Using the unnamed code and the PBE method, we computed the density and band gap for 6 crystals of space group Pmc2_1, and the table gathers them in one place. The mean atomic mass in the table is not a result of the calculations. It follows directly from the chemical formula.

```
crystal	density (g/cm³)	mean atomic mass (u)	band gap (eV)
NaBeF3	1.984	18	6.7
PN	1.837	22	0.4
CaF2	2.946	26	6.3
Ga2GeO5	4.868	37	2.0
HfB3N	7.559	45	0.0
WMoGe4	9.830	95	0.0
```

The mean atomic mass and the band gap are broadly linked in an inverse way, in that crystals with a higher mean atomic mass mostly show a smaller band gap. Compare CaF2 and PN: the mean atomic mass is higher for CaF2 (26 u, against 22 u), while the band gap is larger (6.3 eV, against 0.4 eV).